# Computed values of ionisation energy, surface energy and minimum direct gap for films with (010) faces that contain oxygen

Below are 17 films with (010) faces that contain oxygen with their ionisation energy, surface energy and minimum direct gap. All values are calculated, with PBE in VASP.

| crystal | crystal structure | film | ionisation energy (eV) | surface energy (J/m²) | minimum direct gap (eV) |
|---|---|---|---|---|---|
| LaLuO3(010) | P2_1/m | 7.5 Å | 4.349 | 0.9 | 3.119 |
| Mg3CdO4(010) | C2/m | 7.7 Å | 4.605 | 1.7 | 0.833 |
| La2MgTiO6(010) | P2_1/c | 5.7 Å | 5.132 | 0.9 | 3.356 |
| Cd2SiO4(010) | Pbam | 9.7 Å | 5.228 | 1.1 | 0.574 |
| LiPbIO(010) | C2/m | 8.1 Å | 5.361 | 0.2 | 2.750 |
| ScHO2(010) | Pnma | 8.1 Å | 5.626 | 1.3 | 3.871 |
| MgZnO2(010) | Cm | 8.3 Å | 5.725 | 1.1 | 2.060 |
| TeO2(010) | P2_12_12_1 | 10.2 Å | 5.781 | 0.3 | 2.985 |
| MgZn3O4(010) | Cm | 8.2 Å | 5.891 | 1.0 | 1.686 |
| LaBO3(010) | P2_1/m | 5.1 Å | 6.504 | 0.9 | 3.626 |
| Si2N2O(010) | Cmc2_1 | 8.3 Å | 6.536 | 2.0 | 3.032 |
| ZrWN2O2(010) | Pc | 15.3 Å | 6.605 | 0.3 | 1.709 |
| CaTi2O5(010) | Pmmn | 17.6 Å | 6.683 | 0.6 | 3.124 |
| HfO2(010) | Pca2_1 | 10.1 Å | 7.056 | 1.8 | 3.592 |
| TaAlO4(010) | Pbcn | 5.7 Å | 7.465 | 0.8 | 4.412 |
| HfSnO4(010) | Cmmm | 6.9 Å | 7.529 | 0.9 | 2.584 |
| Si3GeO8(010) | Cmmm | 9.1 Å | 7.550 | 1.0 | 2.183 |

The minimum direct gap and the surface energy do not appear to be related in any clear way here.